# Crystals of space group Cm: minimum direct gap, effective hole mass, effective electron mass and mean nearest-neighbour distance

Below you will find 9 crystals of space group Cm with their minimum direct gap, effective hole mass, effective electron mass and mean nearest-neighbour distance, all of them computed with LDA in CP2K.

| crystal | minimum direct gap (eV) | hole mass (mₑ) | electron mass (mₑ) | mean nearest-neighbour distance (Å) |
|---|---|---|---|---|
| Ga7As2P3N2 | 0.4 | 0.13 | 0.1 | 2.18 |
| GaIn2P3 | 0.6 | 0.14 | 0.1 | 2.42 |
| Ga4Se3S | 0.9 | 0.24 | 0.1 | 2.39 |
| Al2GaInP4 | 1.7 | 0.28 | 0.3 | 2.36 |
| ScIn2BN4 | 0.7 | 0.31 | 0.2 | 1.83 |
| Mg4Pb4SeS7 | 1.5 | 0.33 | 0.7 | 2.56 |
| Zn4Pb4SeS7 | 1.6 | 0.58 | 0.4 | 2.41 |
| YAl2Ga2InP6 | 1.2 | 0.77 | 0.2 | 2.38 |
| YAl3In2N6 | 1.7 | 1.32 | 0.2 | 1.94 |

Of all the crystals here, Mg4Pb4SeS7 has the largest mean nearest-neighbour distance (2.56 Å), while ScIn2BN4 has the smallest (1.83 Å). In this table, the effective electron mass and the mean nearest-neighbour distance are not related in any clear way.